Volume per atom, bulk modulus, maximum zone-centre phonon frequency without LO shift and minimum optical phonon frequency across crystals of space group P2_1

For 6 crystals of space group P2_1 the table gives volume per atom, bulk modulus, maximum zone-centre phonon frequency without LO shift and minimum optical phonon frequency, each value calculated at the PBE level with VASP.

\begin{tabular}{lrrrr}
\hline
crystal & volume per atom (Å³) & bulk modulus (GPa) & max. phonon at Γ, no LO shift (cm⁻¹) & min. optical phonon at Γ (cm⁻¹) \\
\hline
FeNiSi2 & 11.1 & 207.80 & 441.2 & 164.34 \\
ZrGeO4 & 11.0 & 177.20 & 732.1 & 102.03 \\
CoIrSi2 & 12.3 & 237.42 & 405.9 & 104.30 \\
Ir2SiGe & 14.3 & 224.66 & 305.8 & 91.36 \\
Ru2Sb2TeS & 20.8 & 117.25 & 335.1 & 84.87 \\
HfWO4 & 11.1 & 236.53 & 738.3 & 109.27 \\
\hline
\end{tabular}

- Of all the crystals here, the volume per atom is largest for Ru2Sb2TeS (20.8 Å³) and smallest for ZrGeO4 (11.0 Å³).
- If you sort by maximum zone-centre phonon frequency without LO shift, the volumes per atom tend to drop as you go, so a higher maximum zone-centre phonon frequency without LO shift mostly goes with a smaller volume per atom.
- The tendency does not hold for every pair. Ru2Sb2TeS has the higher maximum zone-centre phonon frequency without LO shift (335.1 cm⁻¹ against 305.8 cm⁻¹ for Ir2SiGe), yet its volume per atom of 20.8 Å³ is larger than that of Ir2SiGe, at 14.3 Å³.